Here we compare 10 crystals of space group P3m1 that contain germanium. For each one the table gives the formation energy and lattice parameter a. The values come from rev-vdW-DF2 calculations in CP2K 2026.2.

```
crystal      formation energy (eV/atom)  a (Å)
Ge2BiAsTe5                        -0.14  4.292
Zr2Si4GeC5                        -0.06  3.168
Zr3Si3Ge2C4                        0.03  3.340
Si3Ge5                             0.05  3.986
NbSi5Ge3C3                         0.17  3.018
Si5Ge2C3                           0.30  3.362
Ta2Si4Ge3C3                        0.32  3.231
Si3Ge2Sn3C4                        0.50  3.379
Nb4Ge3Pb4C5                        0.79  3.669
GeSnC2                             0.99  3.403
```

We find no clear link between the formation energy and the lattice parameter a in these crystals.